We calculated the densities of states near the Fermi level of 18 crystals that contain tellurium. The method was revTPSS. The calculations ran in VASP. Before these calculations, all structures were relaxed with PBEsol. The mean atomic mass was not calculated. It is taken from the formula.

```
crystal             mean atomic mass (u)  DOS within 0.2 eV of the Fermi level (states/eV per atom)
Hg4SnTe4Se (R3m)                  151.04                                                       0.37
CdNiTeSe (R3m)                     94.42                                                       1.00
HfTe2 (CdI2 type)                 144.56                                                       0.30
ScTe (P6_3/mmc)                    86.28                                                       0.50
In2TeS (R-3m)                      97.32                                                       0.47
AgBiTe2 (R-3m)                    143.01                                                       0.15
Al4P2TeSe (Fmm2)                   47.06                                                       0.31
AlCuTe2 (R3m)                      86.43                                                       0.08
InGeBiTe4 (I-4m2)                 129.55                                                       0.33
Ga2In2Te3Se (Pmm2)                103.86                                                       0.40
TeSe (zinc blende)                103.29                                                       0.97
TeSe (wurtzite)                   103.29                                                       0.36
Cd4Te3Se (P4/mmm)                 113.93                                                       0.31
NiSbTe4 (P2/m)                    115.14                                                       0.58
InCuTe2 (R3m)                     108.39                                                       0.11
Zn4Te3Se (Pm-3m)                   90.41                                                       0.44
InSbTe2S (R3m)                    104.77                                                       0.53
GeSb2Te2Se2 (R-3m)                104.18                                                       0.44
```

In this table the density of states near the Fermi level and the mean atomic mass show no clear relation. CdNiTeSe has the highest density of states near the Fermi level, with 1.00 states/eV per atom. AlCuTe2 has the lowest, with 0.08 states/eV per atom.